**Table of band gap, volume per atom and density for crystals of space group I-4m2**

The table below lists band gap, volume per atom and density for 11 crystals of space group I-4m2, calculated with r2SCAN+D3(BJ) in the unnamed plane-wave code. Mean atomic mass comes directly from the chemical formula, not from the calculations.

\begin{tabular}{lrrrr}
\hline
crystal & band gap (eV) & mean atomic mass (u) & volume per atom (Å³) & density (g/cm³) \\
\hline
Hg3TeS2 & 0.0 & 132.2 & 28.506 & 7.704 \\
LiIn2BiS2 & 0.0 & 84.9 & 26.653 & 5.292 \\
Ga2InSb3 & 0.2 & 103.3 & 30.399 & 5.640 \\
MgHg4S5 & 0.4 & 98.7 & 24.920 & 6.577 \\
Cd3TeS2 & 1.0 & 88.2 & 27.930 & 5.241 \\
Ga2InN3 & 1.1 & 49.4 & 12.560 & 6.529 \\
Cd5S4O & 1.2 & 70.6 & 22.804 & 5.143 \\
Ga2InP3 & 1.7 & 57.9 & 21.699 & 4.428 \\
Si4GeC5 & 1.7 & 24.5 & 10.534 & 3.863 \\
Zn3TeS2 & 1.7 & 64.6 & 21.979 & 4.884 \\
ZrTiO4 & 2.6 & 33.8 & 12.775 & 4.399 \\
\hline
\end{tabular}

Density and band gap tend to move in opposite directions: where density is higher, band gap is usually smaller. MgHg4S5 and LiIn2BiS2 run against this tendency. MgHg4S5 has the higher density, 6.577 g/cm³ against 5.292 g/cm³, yet its band gap is larger: 0.4 eV against 0.0 eV. Down the group, density rises at each step: Zn3TeS2 4.884 g/cm³, Cd3TeS2 5.241 g/cm³, Hg3TeS2 7.704 g/cm³.